## Change in volume per atom, maximum atomic spin moment and distance to the site's neighbours of point defects in crystals that contain copper

Here are calculated values for 8 point defects in crystals that contain copper, covering change in volume per atom, maximum atomic spin moment and distance to the site's neighbours, obtained with r2SCAN+D3(BJ) using the unnamed plane-wave code.

```
crystal     crystal structure                      defect  change in volume (%)  max. spin moment of an atom (μB)  mean distance to neighbours (Å)
AlCuSnO4                 Imma                     12.5% N                -0.073                              0.35                           1.8607
CuCSN                     R3m                    6.25% Cd                 2.932                              0.16                           2.2683
Cu4O3                I4_1/amd                     8.33% N                -0.491                              0.57                           1.8577
ScGaCu2O4               P-3m1  Hg-doped, cell of 32 atoms                 4.547                              0.09                           2.2728
ZnCu2SiS4              Pmn2_1  Ga-doped, cell of 32 atoms                 1.230                              0.24                           2.4513
Cu2ZnSnS4                 I-4  Ru-doped, cell of 40 atoms                -0.135                              1.17                           2.3028
Cu3PSe4                 I-42m  Mo-doped, cell of 40 atoms                 0.822                              0.86                           2.3883
Cu2ZnSnSe4              I-42m  Re-doped, cell of 40 atoms                -1.442                              0.60                           2.3848
```

The change in volume per atom and the maximum atomic spin moment broadly run against each other here: where the first is larger, the second is usually smaller. One pair that goes against the trend is Ru-doped Cu2ZnSnS4 and Re-doped Cu2ZnSnSe4. The change in volume per atom is -0.135 % for Ru-doped Cu2ZnSnS4 and -1.442 % for Re-doped Cu2ZnSnSe4, while the maximum atomic spin moment is 1.17 μB and 0.60 μB, so the maximum atomic spin moment of Ru-doped Cu2ZnSnS4 is larger despite its larger change in volume per atom. Taking only the 3 crystals that contain tin, the average change in volume per atom is -0.550 %, compared with 1.808 % for those that do not. Looking at the change in volume per atom, the extremes are Hg-doped ScGaCu2O4 at 4.547 % and Re-doped Cu2ZnSnSe4 at -1.442 %.